## Calculated minimum direct gap and layer spacing of sheets that contain selenium

Each row of the table is one of 10 sheets that contain selenium, with its minimum direct gap and layer spacing as obtained from r2SCAN+D4 calculations in the unnamed code.

```
crystal         form  minimum direct gap (eV)  layer spacing (Å)
InSe        2 layers                      2.1               4.87
AlIn3Se4    4 layers                      1.9               4.89
MgSbSe3     3 layers                      1.6               6.92
GaSe        2 layers                      2.1               8.08
In2SeS      2 layers                      1.7               8.18
Ga3InSe4    3 layers                      1.6               8.21
GaInSe2     2 layers                      1.5               8.35
In6Te2Se3S  2 layers                      1.5               8.71
In2TeSe     2 layers                      1.2               8.72
Bi4SeS5     3 layers                      0.8               9.53
```

The layer spacing mostly runs against the minimum direct gap, so that a larger minimum direct gap tends to come with a smaller layer spacing. AlIn3Se4 and GaSe are one counterexample. The minimum direct gap of GaSe (2.1 eV) is larger than that of AlIn3Se4 (1.9 eV), but the layer spacing of GaSe (8.08 Å) is larger than that of AlIn3Se4 (4.89 Å). If only the 3 crystals that contain sulfur are considered, the mean minimum direct gap is 1.3 eV. The remaining crystals give a mean of 1.7 eV.